This table collects calculated band gaps for 13 crystals that contain nitrogen, obtained with HSE06@PBE in GPAW. The geometries used here come from an earlier relaxation with PBEsol. The mean atomic mass is given by the composition and needs no calculation.

| crystal | structure | mean atomic mass (u) | band gap (eV) |
|---|---|---|---|
| BaSi6N8 | Imm2 | 27.9 | 4.6 |
| Zn3Si2GeN6 | C2/m | 34.1 | 2.8 |
| CsSeCN | Pnma | 59.5 | 4.9 |
| CaMg2N2 | P-3m1 | 23.3 | 3.3 |
| Ca2BeN2 | I4/mmm | 23.4 | 2.2 |
| GaAlN2 | P-6m2 | 31.2 | 3.1 |
| Ca6TeCN2 | P4/mmm | 40.8 | 1.1 |
| Al2InN3 | I-4m2 | 35.1 | 2.9 |
| InB5N6 | Cm | 21.1 | 2.0 |
| AlIn5N6 | Cm | 57.1 | 1.1 |
| TaNO | P2_1/c | 70.3 | 3.3 |
| Si2N2O | Cmc2_1 | 20.0 | 6.5 |
| Y3GaN4 | Pm | 49.1 | 2.2 |

The table shows no clear relation between the band gap and the mean atomic mass. The mean band gap is 4.6 eV for the 3 crystals that contain silicon and 2.6 eV for the others.